With rigid-ion Morse in LAMMPS, the surface energy and mean nearest-neighbour distance were calculated for 6 films with (101) faces. The results are listed in the table.

| crystal | crystal structure | film | surface energy (J/m²) | mean nearest-neighbour distance (Å) |
|---|---|---|---|---|
| Ba3Sc2O6(101) | I4/mmm | 4.0 Å | 0.90 | 2.231 |
| Sr3Al2O6(101) | I4/mmm | 11.0 Å | 1.00 | 2.020 |
| SnO2(101) | rutile | 10.7 Å | 2.02 | 2.007 |
| ZrGeO4(101) | I4_1/a | 4.4 Å | 1.65 | 1.763 |
| ZrSiO4(101) | I4_1/a | 12.9 Å | 2.33 | 1.709 |
| GeO2(101) | rutile | 12.1 Å | 2.14 | 1.840 |

A tendency is seen between surface energy and mean nearest-neighbour distance. Where the surface energy is higher, the mean nearest-neighbour distance is mostly smaller. One exception is SnO2(101) compared with ZrGeO4(101): SnO2(101) has the higher surface energy of the two (2.02 J/m² against 1.65 J/m²), yet its mean nearest-neighbour distance is larger (2.007 Å against 1.763 Å). The surface energy ranges from 0.90 J/m² for Ba3Sc2O6(101) to 2.33 J/m² for ZrSiO4(101).